### Values of formation energy, lattice parameter c and volume per atom in crystals of space group P31c that contain nitrogen

The table below lists the formation energy, lattice parameter c and volume per atom of 6 crystals of space group P31c that contain nitrogen, all calculated with PET-OMAD-S in UPET 0.3.1.

| crystal | formation energy (eV/atom) | c (Å) | volume per atom (Å³) |
|---|---|---|---|
| Hf3Si3N8 | -1.3070 | 6.083 | 13.3 |
| Si3N4 | -1.2561 | 5.636 | 10.5 |
| Zr3Si3N8 | -1.2530 | 6.107 | 13.5 |
| Si3Ge3N8 | -0.7314 | 5.796 | 11.4 |
| Ge3N4 | -0.2026 | 5.943 | 12.4 |
| Sn3N4 | 0.2017 | 6.585 | 16.9 |

Every crystal holds the same rank by volume per atom as by lattice parameter c. Sn3N4 has the largest lattice parameter c in the table, at 6.585 Å, and Si3N4 has the smallest lattice parameter c, at 5.636 Å.